Computed maximum atomic spin moment and maximum gap near the Fermi level of selected point defects in crystals that contain oxygen

This table collects calculated maximum atomic spin moment and maximum gap near the Fermi level for 13 point defects in crystals that contain oxygen. The calculations were carried out in SIESTA with vdW-DF-cx. The crystal structures had already been relaxed with PBE before these calculations were done.

| crystal | crystal structure | defect | max. spin moment of an atom (μB) | max. gap near the Fermi level (eV) |
|---|---|---|---|---|
| LaYO3 | P-3m1 | Ba-doped, cell of 30 atoms | 0.15 | 3.62 |
| ZrHfO4 | I-4m2 | Bi-doped, cell of 30 atoms | 0.16 | 2.53 |
| AlInO3 | R32 | Pb-doped, cell of 40 atoms | 0.21 | 1.05 |
| CaPtO3 | Cmcm | Ca-on-Pt antisite, cell of 30 atoms | 0.26 | 0.85 |
| Cd2SnO4 | Pbam | Cd vacancy, cell of 27 atoms | 0.29 | 0.40 |
| Mg4CdO5 | I4/m | Cu-doped, cell of 40 atoms | 0.54 | 1.44 |
| KBrO3 | R3m | Br interstitial, cell of 46 atoms | 0.55 | 2.79 |
| TiO2 | Pbcn | Ti vacancy, cell of 23 atoms | 0.63 | 2.11 |
| Hf2SiGeO8 | I-4 | Hf vacancy (site 1 of 2), cell of 23 atoms | 0.74 | 3.53 |
| Zr3HfO8 | P-42m | Nb-doped, cell of 24 atoms | 0.75 | 3.13 |
| Li4TiO4 | Cmcm | Ti vacancy, cell of 35 atoms | 0.88 | 3.64 |
| KAlMo2O8 | P-3m1 | Mo interstitial, cell of 37 atoms | 1.82 | 1.80 |
| BiFeO3 | R3c | Co-doped, cell of 30 atoms | 3.72 | 0.38 |

The Ti vacancy in Li4TiO4 comes out with the largest maximum gap near the Fermi level in the table, 3.64 eV, whilst Co-doped BiFeO3 has the smallest maximum gap near the Fermi level, 0.38 eV. No clear trend links the maximum atomic spin moment to the maximum gap near the Fermi level in this set of results. The mean maximum gap near the Fermi level is 3.06 eV for the 3 crystals that contain hafnium and 1.81 eV for all the others.